Defect formation energy and outward shift of the neighbours of point defects in crystals that contain silicon

For 9 point defects in crystals that contain silicon, the defect formation energy and outward shift of the neighbours were calculated with SevenNet-0, using SevenNet 0.13.0. The results are given in the following table.

| crystal | crystal structure | defect | defect formation energy (eV) | mean outward shift of neighbours (Å) |
|---|---|---|---|---|
| SiGe2Sn | P-4m2 | Si vacancy, cell of 31 atoms | 1.1 | -0.307 |
| NiSi | P2_13 | Ni vacancy, cell of 31 atoms | 0.8 | -0.111 |
| HfTi2TaSi8 | Pm | Si vacancy (site 4 of 8), cell of 23 atoms | 1.1 | -0.004 |
| Mg2SiSnO6 | R3 | Mg-on-Sn antisite, cell of 40 atoms | 0.7 | 0.010 |
| NiPtSi2 | Pmn2_1 | Ni vacancy, cell of 31 atoms | 1.3 | 0.032 |
| Si3GeSn2N8 | Pm | Ge-on-Si antisite (site 3 of 3), cell of 28 atoms | 2.2 | 0.086 |
| Ti6Si2B | P-62m | Ti vacancy (14-fold site), cell of 26 atoms | 2.7 | 0.089 |
| SiC | I-4m2 | Si vacancy, +1% biaxial strain in the (001) plane, cell of 31 atoms | 7.8 | 0.166 |
| Si3GeSnC3 | P3m1 | Si vacancy (site 1 of 3), cell of 31 atoms | 5.6 | 0.223 |

Of the crystals in the table, the Si vacancy in Si3GeSnC3 had the largest outward shift of the neighbours, at 0.223 Å, and the Si vacancy in SiGe2Sn the smallest, at -0.307 Å. In most cases, a higher defect formation energy was accompanied by a larger outward shift of the neighbours. An exception to this tendency was the Si vacancy in SiGe2Sn: its defect formation energy was higher than that of the Mg-on-Sn antisite in Mg2SiSnO6 (1.1 eV against 0.7 eV), yet its outward shift of the neighbours was smaller (-0.307 Å against 0.010 Å). All defects were neutral. Their energies were given relative to the pure elements, with which atoms were exchanged.